# Films that contain sulfur: ionisation energy, mean nearest-neighbour distance and band gap

This table collects the calculated ionisation energy, mean nearest-neighbour distance and band gap of 10 films that contain sulfur. All values come from PBEsol calculations carried out in GPAW 26.7.0.

```
crystal         crystal structure                     film  ionisation energy (eV)  mean nearest-neighbour distance (Å)  band gap (eV)
BaS(110)                rock salt                   11.4 Å                     3.7                                 3.07            1.5
BaNa2S2(11-20)              P-3m1                   13.6 Å                     4.4                                 2.82            2.5
PbS(001)                rock salt                   17.7 Å                     4.4                                 2.77            0.9
RbLiS(100)                 P4/nmm                   13.1 Å                     3.8                                 2.70            2.3
MgZnS2(001)                     –  10 Å, Zn at the surface                     5.7                                 2.45            0.4
LiInS2(11-20)                 R3m                    5.6 Å                     5.9                                 2.43            2.2
GaInS2(100)                Pmn2_1                    3.8 Å                     5.7                                 2.41            1.1
GaCuTeS(11-20)                R3m                    6.0 Å                     5.0                                 2.32            0.3
Al2CS(11-20)                 P3m1                    6.9 Å                     4.9                                 1.99            1.5
BaCSNCl(010)               P2_1/m                    9.2 Å                     5.7                                 1.95            4.0
```

In this table the ionisation energy and the band gap show no clear relation. The values of band gap span the interval between GaCuTeS(11-20), with 0.3 eV, and BaCSNCl(010), with 4.0 eV.